### Maximum gap near the Fermi level and maximum atomic spin moment computed for point defects in crystals that contain titanium

The table lists the maximum gap near the Fermi level and maximum atomic spin moment of 17 point defects in crystals that contain titanium, calculated with PBE in GPAW 26.7.0. Structure relaxation was done separately, with PBEsol, before these runs.

\begin{tabular}{lrrrr}
\hline
crystal & crystal structure & defect & max. gap near the Fermi level (eV) & max. spin moment of an atom (μB) \\
\hline
SrLiTiH6 & F-43m & Sn-doped, cell of 36 atoms & 1.36 & 0.822 \\
Ba3ZrTi2O9 & P-3m1 & O interstitial, cell of 31 atoms & 1.15 & 0.772 \\
Mg4TiSiO8 & P3m1 & 12.5\% F & 4.30 & 0.746 \\
TiSi2O6 & C222 & Ti vacancy, cell of 35 atoms & 3.23 & 0.514 \\
TiSiN2O & Cc & 25\% Cl & 2.21 & 0.402 \\
ZrHf2TiO8 & P-42m & Li interstitial, cell of 25 atoms & 3.25 & 0.391 \\
Hf3TiO8 & I-42m & Ta-doped, cell of 24 atoms & 3.34 & 0.360 \\
CaTi4P6O24 & R-3 & Ti vacancy (site 1 of 2), cell of 34 atoms & 2.34 & 0.344 \\
TiSiGe2N4O2 & P1 & 25\% C & 1.47 & 0.232 \\
Mg2TiSiO6 & R3 & Bi-doped, cell of 40 atoms & 1.52 & 0.171 \\
ZrHfTiGeO8 & I-4 & F interstitial, cell of 25 atoms & 2.80 & 0.153 \\
TiPbBi2O6 & R3 & Li interstitial, cell of 31 atoms & 0.83 & 0.117 \\
TiSiO4 & P2 & Al-doped, cell of 36 atoms & 3.71 & 0.090 \\
TiSiC2 & P6\_3mc & Sc-doped, cell of 32 atoms & 1.10 & 0.081 \\
Mg2TiGeO6 & R3 & Ga-doped, cell of 40 atoms & 3.30 & 0.060 \\
TiO2 & I4\_1/amd & In-doped, +2.4\% biaxial strain in the (001) plane, cell of 24 atoms & 3.54 & 0.047 \\
Ba2HfTiO6 & Fm-3m & Ba vacancy, cell of 39 atoms & 2.66 & 0.001 \\
\hline
\end{tabular}

Knowing the maximum atomic spin moment of a crystal in this table tells little about its maximum gap near the Fermi level. The maximum atomic spin moment is largest for Sn-doped SrLiTiH6, at 0.822 μB, and smallest for the Ba vacancy in Ba2HfTiO6, at 0.001 μB.